**Elastic constant C13, density and basal-plane product of resistivity and mean free path across a set of crystals of space group I4/mmm**

We start from 14 crystals of space group I4/mmm. For each of them the table gives the elastic constant C13, density and basal-plane product of resistivity and mean free path, calculated at the PBEsol level with VASP 6.6.1.

```
crystal,C13 (GPa),density (g/cm³),basal-plane product of resistivity and mean free path (×10⁻¹⁶ Ω m²)
ZrHf2C3,107.11,10.8,33.318
Hf2TiC3,107.26,10.6,29.437
SrRu2As2,58.77,7.6,24.499
SrPd2As2,74.51,7.7,17.511
LiHf2,41.04,9.9,15.636
CaNi2As2,72.38,6.4,14.606
Hf2TaC3,110.57,13.5,13.128
HfNi2Si2,156.96,8.8,11.781
Ti3C2N,126.58,5.2,11.607
Al3W2,118.05,9.8,11.379
TiIr3,231.26,18.3,8.895
W2Mo,200.71,16.4,7.459
ZrTi2N3,116.56,6.2,6.321
TiW2,168.18,14.7,5.376
```

Crystals with a larger basal-plane product of resistivity and mean free path mostly have a lower elastic constant C13, although this is a tendency rather than a strict rule. The tendency does not hold for ZrHf2C3 and LiHf2. The basal-plane product of resistivity and mean free path of ZrHf2C3 is larger, 33.318 ×10⁻¹⁶ Ω m² against 15.636 ×10⁻¹⁶ Ω m², but its elastic constant C13, 107.11 GPa, is higher than that of LiHf2, 41.04 GPa. No crystal in the table exceeds TiIr3 in elastic constant C13 (231.26 GPa), and none falls below LiHf2 (41.04 GPa).